# Table of band gap, ionisation energy and electron affinity for films with (100) faces that contain oxygen

This table gives calculated band gap, ionisation energy and electron affinity for 9 films with (100) faces that contain oxygen. The calculations used optB88-vdW and were run in SIESTA. The geometries come from an earlier relaxation with PBEsol.

| crystal | crystal structure | film | band gap (eV) | ionisation energy (eV) | electron affinity (eV) |
|---|---|---|---|---|---|
| GeSnO4(100) | P-42_1m | 9.2 Å | 1.52 | 8.12 | 6.603 |
| HfGeO4(100) | Cmmm | 6.5 Å | 1.64 | 8.15 | 6.512 |
| LaNbSi2O8(100) | I-4m2 | 3.4 Å | 1.17 | 6.75 | 5.587 |
| Ga2O3(100) | C2/m | 11.9 Å | 2.15 | 7.28 | 5.122 |
| ZrO2(100) | Pca2_1 | 5.3 Å | 3.69 | 7.33 | 3.640 |
| Hf2N2O(100) | C2/m | 11.1 Å | 1.78 | 4.78 | 2.999 |
| SrZrO3(100) | Pnma | 8.7 Å | 3.56 | 5.87 | 2.317 |
| Sr2ZrHfO6(100) | I4/m | 8.6 Å | 3.74 | 5.87 | 2.124 |
| BaZnSO(100) | Cmcm | 5.9 Å | 2.25 | 4.36 | 2.112 |

At 8.15 eV, HfGeO4(100) has the highest ionisation energy in the table, and BaZnSO(100), at 4.36 eV, has the lowest. In most cases, a crystal with a higher ionisation energy than another also has the larger electron affinity of the two. Against this tendency, the electron affinity of ZrO2(100) is smaller than that of LaNbSi2O8(100), 3.640 eV as opposed to 5.587 eV, even though ZrO2(100) has the higher ionisation energy of the two (7.33 eV as opposed to 6.75 eV).